## Overview of the density of states near the Fermi level and mean nearest-neighbour distance of crystals that contain bismuth

The table below lists the density of states near the Fermi level and mean nearest-neighbour distance of 14 crystals that contain bismuth, which I calculated with LAK in VASP.

```
crystal,structure,DOS within 0.2 eV of the Fermi level (states/eV per atom),mean nearest-neighbour distance (Å)
LaTi2BiO6,P4/mmm,0.660,2.15
TiBiO3,cubic perovskite,0.509,2.16
KNb2BiO6,I-42m,0.367,2.17
Sr2TiBiO6,Fm-3m,0.194,2.18
BiO2,P4_2/mnm,0.367,2.25
Sr2NbBiO6,P4/mmm,0.123,2.26
KBiO3,cubic perovskite,0.330,2.29
Ru4BiP,P4mm,0.879,2.41
InBiN2,P4/mmm,0.157,2.48
In2BiP,R3m,0.114,2.70
BiSe,rock salt,0.842,3.14
LiBi,P4/mmm,0.333,3.27
BiTe,rock salt,0.830,3.31
LaBi,rock salt,0.092,3.39
```

Of the crystals in the table, LaBi has the largest mean nearest-neighbour distance (3.39 Å) and LaTi2BiO6 the smallest (2.15 Å). The density of states near the Fermi level and the mean nearest-neighbour distance do not appear to be related in any clear way here. Although their densities of states near the Fermi level are almost equal, at 0.330 states/eV per atom for KBiO3 and 0.333 states/eV per atom for LiBi, the mean nearest-neighbour distance differs clearly: 2.29 Å against 3.27 Å.